For 15 point defects in crystals that contain nickel, the table gives the maximum shift of a host atom and outward shift of the neighbours as calculated with PBEsol in VASP 6.6.1.

```
crystal,crystal structure,defect,max. shift of a host atom (Å),mean outward shift of neighbours (Å)
MnNi3F8,P2/m,"Ni vacancy (site 1 of 2), cell of 23 atoms",0.25,0.18
AlCoNiRu,F-43m,"Al vacancy, cell of 31 atoms",0.34,-0.22
LuScNi2Sb2,R3m,"Lu vacancy, cell of 23 atoms",0.07,-0.02
Co2NiS4,spinel,"S-on-Co antisite, cell of 28 atoms",0.08,0.08
Al3NiCuPt,I4/mmm,"Al-on-Cu antisite, cell of 24 atoms",0.11,0.03
ZrZnNi4,F-43m,"Ni-on-Zr antisite, cell of 24 atoms",0.22,-0.07
Li2FeNiO4,I-4m2,"Ni-on-Fe antisite, cell of 32 atoms",0.04,0.03
NiMoP2,P6_3/mmc,"Mo-on-P antisite, cell of 32 atoms",0.26,0.16
Al4Ni3Pt,P4/mmm,"Al vacancy (13-fold site), cell of 31 atoms",0.09,-0.02
Cr2NiO4,spinel,"Cr-on-Ni antisite, cell of 28 atoms",0.03,-0.03
Ni2Si,Pnma,"Ni-on-Si antisite, cell of 24 atoms",0.13,0.04
TiNiSn,half-Heusler,"Ti vacancy, cell of 23 atoms",0.05,0.05
Al3NiPtRh,P4mm,"Rh vacancy, cell of 23 atoms",0.07,-0.06
KNi2Se2,I4/mmm,"K vacancy, cell of 24 atoms",0.10,-0.02
ScNiSb,half-Heusler,"Sc vacancy, cell of 23 atoms",0.05,0.02
```

The table places the Ni vacancy in MnNi3F8 at one end of the outward shift of the neighbours range, with 0.18 Å, and the Al vacancy in AlCoNiRu at the other, with -0.22 Å. The maximum shift of a host atom does not follow the outward shift of the neighbours in any clear way here. Averaging the outward shift of the neighbours gives -0.07 Å over the 4 crystals that contain aluminium and 0.04 Å over the others.